**Density of states near the Fermi level and formation energy of crystals of space group P2/m that contain silver from calculation**

The table below collects the calculated density of states near the Fermi level and formation energy of 9 crystals of space group P2/m that contain silver, obtained with PBE in GPAW 26.7.0.

<table>
<tr><th>crystal</th><th>DOS within 0.2 eV of the Fermi level (states/eV per atom)</th><th>formation energy (eV/atom)</th></tr>
<tr><td>CoCu2Ag</td><td>0.849</td><td>0.27</td></tr>
<tr><td>Cu2AgIr</td><td>0.752</td><td>0.23</td></tr>
<tr><td>AgMo5</td><td>0.657</td><td>0.23</td></tr>
<tr><td>NiCu2Ag</td><td>0.541</td><td>0.14</td></tr>
<tr><td>In3Ni4Ag3</td><td>0.601</td><td>0.05</td></tr>
<tr><td>AlAg</td><td>0.334</td><td>-0.04</td></tr>
<tr><td>AlCu2Ag</td><td>0.294</td><td>-0.04</td></tr>
<tr><td>AgAu3Sn4</td><td>0.367</td><td>-0.14</td></tr>
<tr><td>CrAgWS4</td><td>0.311</td><td>-0.45</td></tr>
</table>

Of the crystals listed, CoCu2Ag has the highest density of states near the Fermi level, 0.849 states/eV per atom, and AlCu2Ag the lowest, 0.294 states/eV per atom. In general, a higher density of states near the Fermi level goes together with a higher formation energy, though not in every case. Against this tendency, AgAu3Sn4 has a higher density of states near the Fermi level than AlCu2Ag (0.367 states/eV per atom against 0.294 states/eV per atom) but a lower formation energy (-0.14 eV/atom against -0.04 eV/atom).